Calculations with LDA, carried out in VASP 6.6.1, gave the Fermi velocity, degree of spin polarisation near the Fermi level and maximum atomic spin moment of 7 crystals of the CsCl type shown in the table. Before the properties were calculated, each structure had been relaxed at the PBEsol level. The values of mean atomic mass were taken from the formulas and were not part of the computed results.

```
crystal  mean atomic mass (u)  mean Fermi velocity (×10⁵ m/s)  degree of spin polarisation (%)  max. spin moment of an atom (μB)
FeCo                     57.4                            2.87                            72.50                              2.59
FeRh                     79.4                            2.87                            61.17                              3.04
VFe                      53.4                            2.53                            58.66                              0.77
MnFe                     55.4                            2.89                            52.64                              1.56
CoSi                     43.5                            2.55                            36.18                              0.29
MnW                     119.4                            2.93                            19.04                              0.14
TiAu                    122.4                            2.69                             4.56                              0.10
```

Among these crystals, the maximum atomic spin moment reached its maximum of 3.04 μB for FeRh and its minimum of 0.10 μB for TiAu. On the whole, the degree of spin polarisation near the Fermi level and the maximum atomic spin moment rose together: crystals whose degree of spin polarisation near the Fermi level was higher mostly also had a larger maximum atomic spin moment. For FeCo and FeRh, the relation was reversed: FeCo had the higher degree of spin polarisation near the Fermi level (72.50 %, compared with 61.17 %), yet its maximum atomic spin moment (2.59 μB) was smaller than that of FeRh (3.04 μB).